Calculated minimum direct gap and mean nearest-neighbour distance of crystals that contain titanium

My calculations with revPBE in SIESTA gave the minimum direct gap and mean nearest-neighbour distance of the 11 crystals that contain titanium shown in the table.

```
crystal    structure  minimum direct gap (eV)  mean nearest-neighbour distance (Å)
TiO2          C222_1                    3.220                                 1.82
TiO2        P4_2/mnm                    1.789                                 1.97
Ba2TiSnO6       Amm2                    2.006                                 2.15
BaSrTi2O6     P4/mmm                    1.952                                 2.15
ZrTiPb2O6     P4/mmm                    1.717                                 2.17
PbTiO3          P4mm                    2.859                                 2.01
HfTi2O6           C2                    3.768                                 1.84
Hf3TiO8        I-42m                    3.444                                 1.99
TiO2        fluorite                    1.779                                 2.11
TiO2          P3_121                    3.376                                 1.83
SrTiO3      P6_3/mmc                    1.757                                 2.12
```

Of all the crystals in the table, ZrTiPb2O6 has the largest mean nearest-neighbour distance (2.17 Å) and TiO2 (C222_1) the smallest (1.82 Å). Crystals with a larger minimum direct gap mostly have a smaller mean nearest-neighbour distance, though this is a tendency and not a strict rule. An example that breaks the pattern is Ba2TiSnO6 compared with TiO2 (fluorite). Its minimum direct gap (2.006 eV) is larger than that of TiO2 (fluorite) (1.779 eV), and still its mean nearest-neighbour distance (2.15 Å) is larger than the 2.11 Å of TiO2 (fluorite).

Whether all of these crystals can be made is not something calculations of this kind can show, and some are known only on paper.